Below are the distance to the site's neighbours and change in volume per atom of 15 point defects in crystals that contain indium. All values were calculated with SevenNet-0 using SevenNet.

```
crystal,crystal structure,defect,mean distance to neighbours (Å),change in volume (%)
Al2InAsP2,P3m1,25% Se,2.633,3.9
InAlN2,Cm,25% O,2.150,1.9
Ga2In5Sb7,R3m,14.3% Te,2.990,1.7
Al2Ga2InN5,Cm,10% C,1.986,1.3
Sc3InN4,C2/m,12.5% C,2.296,1.2
InTlTe2,I4/mcm,25% Pb,3.096,1.2
AlInCu2O4,C2/m,25% Pd,1.974,1.1
YSc2In3N6,Cm,8.33% O,2.425,0.9
Y2ScInN4,Pmmm,"O-doped, cell of 32 atoms",2.490,0.8
ZnIn4CdO8,F-43m,"N-doped, cell of 28 atoms",2.156,0.4
Al5InN6,P3m1,5.56% C,2.097,0.2
In,hcp,"Sn-doped, cell of 36 atoms",3.388,0.0
Y2Sc5InN8,C222,10% Ti,2.209,-1.3
InP,wurtzite,"Ir-doped, cell of 36 atoms",2.325,-1.7
In2SbAs,P3m1,5.56% Zn,2.611,-1.7
```

Of all entries, Sn-doped In has the largest distance to the site's neighbours, at 3.388 Å, and AlInCu2O4 with 25% Pd the smallest, at 1.974 Å. Across the table, knowing the change in volume per atom of a crystal says little about its distance to the site's neighbours. Of the crystals in the table, 5 contain aluminium. Their mean distance to the site's neighbours is 2.168 Å, while the remaining ones average 2.599 Å.